The table below lists the band gap, surface energy and electron affinity of 7 films with (10-10) faces, all calculated with WC in SIESTA.

| crystal | crystal structure | film | band gap (eV) | surface energy (J/m²) | electron affinity (eV) |
|---|---|---|---|---|---|
| Na2LiF3(10-10) | P-3m1 | 11.0 Å | 5.3 | 0.812 | 0.979 |
| ZnSnF6(10-10) | R-3 | 7.6 Å | 1.7 | 0.766 | 6.236 |
| ZnS(10-10) | wurtzite | 13.1 Å | 2.5 | 0.555 | 3.506 |
| CdS(10-10) | P6_3mc | 10.9 Å | 1.3 | 0.510 | 4.628 |
| CdSn2Te3(10-10) | P-3m1 | 15.5 Å | 0.3 | 0.435 | 4.197 |
| CdSe(10-10) | wurtzite | 3.7 Å | 2.0 | 0.330 | 3.607 |
| HgS(10-10) | wurtzite | 10.8 Å | 0.8 | 0.280 | 4.711 |

Crystals with a larger band gap tend to have a smaller electron affinity. Contrary to this tendency, ZnSnF6(10-10) has a larger band gap than CdSn2Te3(10-10) (1.7 eV against 0.3 eV), while its electron affinity is larger (6.236 eV against 4.197 eV). The electron affinity ranges from 0.979 eV for Na2LiF3(10-10) up to 6.236 eV for ZnSnF6(10-10).